### The bulk modulus and refractive index at 589 nm of crystals that contain indium

The table below lists the bulk modulus and refractive index at 589 nm of 8 crystals that contain indium, all calculated with PBEsol in VASP. Calculations of this kind do not show whether all of these crystals can actually be made, and some of them exist only on paper.

```
crystal    structure  bulk modulus (GPa)  refractive index at 589 nm
TaNbIn2O8         P2              177.96                        2.43
InTe       rock salt               48.81                        4.75
In3SbAsP          Pm               53.01                        3.86
AlInTe2       I4/mcm               29.10                        5.17
GaInSbAs        Pmm2               52.95                        3.83
CuInS2         I-42d               75.76                        2.95
In2O3           R-3c              166.37                        2.40
CuInS2         P-4m2               75.31                        2.85
```

- Of the crystals in the table, AlInTe2 has the highest refractive index at 589 nm (5.17) and In2O3 has the lowest refractive index at 589 nm (2.40).
- On the whole, crystals with a higher bulk modulus have a lower refractive index at 589 nm, although the pattern is not perfect.
- One exception concerns TaNbIn2O8 and In2O3. The bulk modulus is higher for TaNbIn2O8 (177.96 GPa) than for In2O3 (166.37 GPa), while the refractive index at 589 nm of TaNbIn2O8, at 2.43, is higher than that of In2O3, at 2.40.